### Worked example: formation energy, volume per atom and elastic constant C33 of crystals that contain sulfur

For this exercise we calculated the formation energy, volume per atom and elastic constant C33 of 18 crystals that contain sulfur with PET-OMat-S, using UPET 0.3.1, and collected the results in the table.

```
crystal      structure  formation energy (eV/atom)  volume per atom (Å³)  C33 (GPa)
BeHgS2            P3m1                      -0.444                  20.0     165.20
V2SeS            P-6m2                      -0.670                  14.5     274.65
Nb5S4             I4/m                      -0.878                  17.5     253.26
CaY2SnS6         P-6m2                      -1.367                  26.0      60.58
Cd4Hg2Se3S3       P3m1                      -0.468                  28.3      78.99
Pb4TeSe2S          R3m                      -0.515                  30.5      58.82
CdSnSeS           R-3m                      -0.450                  24.4      84.87
Mg2Pb3Se2S3        R3m                      -0.821                  24.3      94.57
Ga2CS             P3m1                      -0.046                  16.5     118.35
Ca2CuS3            P-6                      -1.097                  27.5      48.75
Hg4Te2SeS       P4/mmm                       0.040                  26.4      85.87
Hg2TeS            R-3m                       0.047                  25.4      65.84
VZnCu2S4           I-4                      -0.573                  18.8      95.82
Mn2TeS            R-3m                      -0.275                  19.1     107.52
Mg7CdTe2S6        P3m1                      -1.147                  26.0      76.95
Mg2Zn3SeS4         R3m                      -1.000                  22.0     110.11
HgS           wurtzite                      -0.124                  27.0      84.26
Mg4Te2SeS         P3m1                      -1.069                  29.5      61.95
```

The elastic constant C33 is highest for V2SeS, at 274.65 GPa, and lowest for Ca2CuS3, at 48.75 GPa. Crystals with a larger volume per atom mostly have a lower elastic constant C33, although this is a tendency rather than a strict rule. A counterexample is found in Cd4Hg2Se3S3 and CaY2SnS6: 28.3 Å³ against 26.0 Å³ in volume per atom, so Cd4Hg2Se3S3 has the larger volume per atom, but 78.99 GPa against 60.58 GPa in elastic constant C33, so its elastic constant C33 is higher.